Films with (100) faces that contain silver: density of states near the Fermi level and work function

Collected here are 9 films with (100) faces that contain silver together with their density of states near the Fermi level and work function, as calculated in VASP with LDA. Before these calculations, the structures were relaxed with PBE, which is not the method used for the values themselves.

| crystal | crystal structure | film | DOS within 0.2 eV of the Fermi level (states/eV per atom) | work function (eV) |
|---|---|---|---|---|
| LiY3Ag(100) | – | 8 Å, Li at the surface | 1.4 | 3.3 |
| Y3CuAg(100) | – | 8 Å, Cu at the surface | 1.4 | 3.5 |
| Y3AgAu(100) | – | 8 Å, Au at the surface | 1.3 | 3.6 |
| Y3Ag2(100) | – | 8 Å, Ag at the surface | 1.3 | 3.6 |
| TiAg(100) | P4/nmm | 10.2 Å | 0.8 | 3.9 |
| LaAl3Ag(100) | I4mm | 8.7 Å | 0.6 | 4.2 |
| Al5Cu5Ag3Ir2(100) | – | 8 Å, Ir at the surface | 0.4 | 4.7 |
| CuAgSb(100) | – | 8 Å, Ag at the surface | 0.4 | 4.8 |
| Ag3Pd(100) | I4/mmm | 10.3 Å | 0.3 | 4.9 |

Crystals with a higher density of states near the Fermi level tend to have a smaller work function. The largest work function belongs to Ag3Pd(100) (4.9 eV) and the smallest to LiY3Ag(100) (3.3 eV).